### Table of elastic constant C12, lattice parameter a, density and elastic constant C44 for crystals with the bcc structure

The following table gives elastic constant C12, lattice parameter a, density and elastic constant C44 for 10 crystals with the bcc structure. The values were obtained with CHGNet 0.3.0, as implemented in the chgnet package.

| crystal | C12 (GPa) | a (Å) | density (g/cm³) | C44 (GPa) |
|---|---|---|---|---|
| Fe | 108 | 2.8472 | 8.04 | 78.41 |
| Au | 130 | 3.3130 | 17.99 | 0.51 |
| W | 236 | 3.1854 | 18.89 | 62.35 |
| V | 126 | 2.9964 | 6.29 | 43.51 |
| Mo | 254 | 3.1688 | 10.02 | 43.47 |
| Ta | 180 | 3.3239 | 16.36 | 29.95 |
| Nb | 116 | 3.3302 | 8.35 | 4.78 |
| In | 38 | 3.8322 | 6.78 | 2.22 |
| Ag | 88 | 3.3024 | 9.95 | 29.60 |
| Mn | 151 | 2.7972 | 8.34 | 49.87 |

Crystals with a larger lattice parameter a mostly have a lower elastic constant C44. W does not follow this tendency: its lattice parameter a is larger than that of V (3.1854 Å compared with 2.9964 Å), yet its elastic constant C44 is higher (62.35 GPa compared with 43.51 GPa). Another case is Nb, whose lattice parameter a (3.3302 Å) is larger than that of Au (3.3130 Å), while its elastic constant C44 (4.78 GPa) is higher than that of Au (0.51 GPa). Fe shows the highest elastic constant C44 in the table, 78.41 GPa, while Au shows the lowest, 0.51 GPa.